Listed below are 14 crystals of space group P3m1 that contain oxygen with their formation energy, density and volume per atom. These are calculated values, obtained with SevenNet-l3i5 in SevenNet.

| crystal | formation energy (eV/atom) | density (g/cm³) | volume per atom (Å³) |
|---|---|---|---|
| MgZn2CdO4 | -1.594 | 5.12 | 13.4 |
| LaScO3 | -3.340 | 5.41 | 14.2 |
| MgZn2Cd3O6 | -1.379 | 5.56 | 14.6 |
| ZnSnO2 | -1.154 | 5.58 | 16.1 |
| TiSn3O8 | -1.683 | 2.58 | 28.5 |
| Hf3SnO8 | -2.801 | 3.57 | 30.3 |
| LaGdO3 | -3.430 | 7.34 | 15.6 |
| MgZn5O6 | -1.640 | 5.00 | 12.4 |
| CdHgO2 | -0.589 | 8.04 | 17.8 |
| GdInO3 | -2.394 | 7.72 | 13.8 |
| Zn4SiGeO8 | -1.675 | 5.09 | 11.4 |
| LaTiO3 | -2.920 | 5.61 | 13.9 |
| MgZn2O3 | -1.840 | 4.55 | 12.4 |
| ZrSi3O8 | -2.821 | 2.07 | 20.3 |

There is no evident connection between the density and the formation energy among these crystals. In the table, CdHgO2 has the highest formation energy and LaGdO3 the lowest formation energy, with values of -0.589 eV/atom and -3.430 eV/atom respectively. The calculations do not establish that all of these crystals can be made. Some of them have so far been described only on paper.